For 14 crystals of two elements, the table gives the density of states near the Fermi level and Fermi velocity, as calculated with MS2 in VASP. The crystal structures were relaxed beforehand with r2SCAN.

```
crystal             DOS within 0.2 eV of the Fermi level (states/eV per atom)  mean Fermi velocity (×10⁵ m/s)
LaAu (Cmcm)                                                              0.72                            4.44
TiTe (NiAs type)                                                         0.68                            2.19
MoN (NiAs type)                                                          0.46                            7.06
Rh2Ru (Immm)                                                             0.89                            5.08
GeSn (P-3m1)                                                             0.20                            4.34
IrRe3 (I4/mmm)                                                           0.74                            5.73
NbN (zinc blende)                                                        0.71                            3.70
NaSb (rock salt)                                                         1.09                            5.13
La3Tl (Cu3Au type)                                                       1.36                            2.90
MgSc (CsCl type)                                                         1.05                            3.70
InBi (NiAs type)                                                         0.56                            8.24
NbW (R-3m)                                                               1.14                            4.92
ZrCu (Cmcm)                                                              0.96                            2.43
NbN (wurtzite)                                                           0.27                            3.21
```

No clear link between Fermi velocity and density of states near the Fermi level is visible here. Of all entries, La3Tl has the highest density of states near the Fermi level and GeSn the lowest: 1.36 states/eV per atom and 0.20 states/eV per atom. Average density of states near the Fermi level of the 3 crystals that contain nitrogen: 0.48 states/eV per atom. Of the others: 0.85 states/eV per atom.